# Calculated density and volume per atom for crystals of the CsCl type

This table covers 7 crystals of the CsCl type. Their density and volume per atom come from LDA calculations run in VASP 6.6.1. The mean atomic mass is not a calculated result but follows from the formula.

| crystal | density (g/cm³) | mean atomic mass (u) | volume per atom (Å³) |
|---|---|---|---|
| BaHg | 8.4 | 168.96 | 33.4 |
| OsTc | 16.9 | 143.62 | 14.1 |
| MgW | 10.8 | 104.07 | 16.0 |
| YIn | 6.8 | 101.86 | 24.8 |
| LaN | 8.5 | 76.46 | 14.9 |
| TiNi | 7.0 | 53.28 | 12.7 |
| CaO | 4.0 | 28.04 | 11.6 |

In most pairs, the crystal with the higher mean atomic mass also has the larger volume per atom. The tendency fails for OsTc and YIn. Although OsTc has the higher mean atomic mass, 143.62 u against 101.86 u, its volume per atom of 14.1 Å³ is smaller than the 24.8 Å³ of YIn. Of all entries, BaHg reaches the largest volume per atom (33.4 Å³) and CaO the smallest (11.6 Å³).

With LDA, volumes come out slightly small and densities slightly high compared with measurement.